The table lists defect formation energy and maximum gap near the Fermi level for 8 fluorine interstitials, calculated with r2SCAN in VASP.

```
crystal    crystal structure                            defect  defect formation energy (eV)  max. gap near the Fermi level (eV)
Si4Ge5Sn               I-4m2  F interstitial, cell of 31 atoms                         -1.80                                 0.2
SiGeO4                    C2  F interstitial, cell of 37 atoms                          0.03                                 3.8
MgO                rock salt  F interstitial, cell of 55 atoms                          2.29                                 2.7
Ge4Te3S                   Cm  F interstitial, cell of 33 atoms                         -2.42                                 0.4
Mg2ZnCdO4             P4/mmm  F interstitial, cell of 33 atoms                         -0.26                                 1.5
C                    diamond  F interstitial, cell of 55 atoms                         12.87                                 3.4
SiGe             zinc blende  F interstitial, cell of 33 atoms                         -1.23                                 0.5
LiF                rock salt  F interstitial, cell of 33 atoms                          8.52                                 8.0
```

In most pairs, the crystal with the higher defect formation energy also has the larger maximum gap near the Fermi level. An exception appears with the F interstitial in Si4Ge5Sn (defect formation energy -1.80 eV, maximum gap near the Fermi level 0.2 eV) and the F interstitial in Ge4Te3S (defect formation energy -2.42 eV, maximum gap near the Fermi level 0.4 eV): the crystal with the higher defect formation energy, the F interstitial in Si4Ge5Sn, has the smaller maximum gap near the Fermi level. No crystal here exceeds the maximum gap near the Fermi level of the F interstitial in LiF, which is 8.0 eV, and none falls below that of the F interstitial in Si4Ge5Sn, which is 0.2 eV. We treat the defects as neutral, with energies for atoms exchanged with the pure elements.